## Point defects in crystals that contain barium: maximum atomic spin moment and change in volume per atom

The table below lists the maximum atomic spin moment and change in volume per atom of 11 point defects in crystals that contain barium, which we calculate with PBE in VASP 6.6.1.

| crystal | crystal structure | defect | max. spin moment of an atom (μB) | change in volume (%) |
|---|---|---|---|---|
| BaSrRu2O6 | Imm2 | 8.33% N | 1.34 | −0.28 |
| BaPtSb | P-6m2 | Fe-doped, cell of 24 atoms | 2.71 | 0.13 |
| BaNiS2 | P4/nmm | 25% Al | 0.71 | 3.61 |
| BaMgCl2F2 | Cm | Se-doped, cell of 24 atoms | 0.43 | 0.79 |
| Ba2ZrSnO6 | P4/mmm | V-doped, cell of 40 atoms | 0.94 | −1.51 |
| Ba2SrTi3O9 | P3m1 | Bi-doped, cell of 30 atoms | 0.18 | 5.10 |
| BaSrO2 | P4/mmm | Cs-doped, cell of 32 atoms | 0.13 | 0.82 |
| BaNaPdH3 | P6_3/mmc | Sr-doped, cell of 36 atoms | 0.06 | 1.79 |
| Ba2ScTaO6 | Amm2 | 16.7% P | 0.32 | 19.39 |
| Ba2MgReO6 | Fm-3m | 16.7% N | 0.00 | 1.33 |
| BaTiAl2O6 | R-3 | Ni-doped, cell of 40 atoms | 0.73 | 0.18 |

The change in volume per atom and the maximum atomic spin moment largely run against each other: a larger change in volume per atom usually comes with a smaller maximum atomic spin moment. Compared with Ba2MgReO6 with 16.7% N, Ba2ScTaO6 with 16.7% P has a larger change in volume per atom, 19.39 % against 1.33 %, but a maximum atomic spin moment that is larger, 0.32 μB against 0.00 μB. Another exception appears with BaNiS2 with 25% Al and Cs-doped BaSrO2. The change in volume per atom of BaNiS2 with 25% Al is larger, 3.61 % compared with 0.82 % for Cs-doped BaSrO2, but its maximum atomic spin moment (0.71 μB) is larger than that of Cs-doped BaSrO2 (0.13 μB). Ba2ScTaO6 with 16.7% P has the largest change in volume per atom in the table, 19.39 %, and V-doped Ba2ZrSnO6 has the smallest, −1.51 %.